The calculations used r2SCAN in VASP and cover 11 crystals of space group C2. For each, the table gives the band gap and density.

| crystal | band gap (eV) | density (g/cm³) |
|---|---|---|
| Rb2NaTi2AgO6 | 2.830 | 4.5 |
| SiC3 | 2.329 | 3.5 |
| SiGe7Sn2C10 | 1.672 | 5.9 |
| YSc4Al4GaN10 | 1.429 | 4.7 |
| BaCa3Pd2O6 | 0.782 | 5.4 |
| In2Ag2Te3S | 0.575 | 5.7 |
| Al2Ga3In4BSb10 | 0.346 | 5.4 |
| Al5BO | 0.000 | 2.1 |
| Zr2Ti2Pt3Si5 | 0.000 | 8.6 |
| Al2B4P3N3 | 0.000 | 3.1 |
| Ta2SiGe3 | 0.000 | 10.6 |

The density is highest for Ta2SiGe3 and lowest for Al5BO. No consistent trend connects the density with the band gap in this table. Averaged over the 4 crystals that contain silicon, the density is 7.2 g/cm³, against 4.4 g/cm³ for the rest.